We calculated the density of states near the Fermi level and mean nearest-neighbour distance of 12 films with (001) faces that contain silicon with PBEsol, using GPAW 26.7.0. The results are listed below.

| crystal | crystal structure | film | DOS within 0.2 eV of the Fermi level (states/eV per atom) | mean nearest-neighbour distance (Å) |
|---|---|---|---|---|
| TiSi(001) | Pnma | 5.0 Å | 1.2 | 2.46 |
| Re2SiGe(001) | P2_1 | 9.7 Å | 0.7 | 2.43 |
| TiW2Si2Ge(001) | – | 12 Å, Ti at the surface | 0.7 | 2.61 |
| Hf2W5Si5Ge3(001) | – | 12 Å, Hf at the surface | 0.9 | 2.57 |
| NiSi(001) | P2_13 | 8.9 Å | 0.3 | 2.31 |
| CaSi(001) | Cmcm | 7.7 Å | 0.5 | 2.73 |
| HfSi2(001) | Cmcm | 7.3 Å | 0.4 | 2.51 |
| Ta2NbSi2Ge4(001) | C222 | 20.0 Å | 0.6 | 2.61 |
| TiSi2(001) | Fddd | 6.4 Å | 0.9 | 2.54 |
| WMoSi4(001) | I4_1/amd | 15.6 Å | 0.3 | 2.56 |
| Ti2WSi6(001) | C222 | 19.4 Å | 0.5 | 2.54 |
| LiAlSi(001) | P4/nmm | 19.9 Å | 0.2 | 2.61 |

Sorting the rows by mean nearest-neighbour distance leaves the density of states near the Fermi level without any recognisable pattern. The mean nearest-neighbour distance ranges from 2.31 Å for NiSi(001) to 2.73 Å for CaSi(001). Hf2W5Si5Ge3(001) and WMoSi4(001) have nearly the same mean nearest-neighbour distance, 2.57 Å and 2.56 Å, but clearly different densities of states near the Fermi level: 0.9 states/eV per atom and 0.3 states/eV per atom.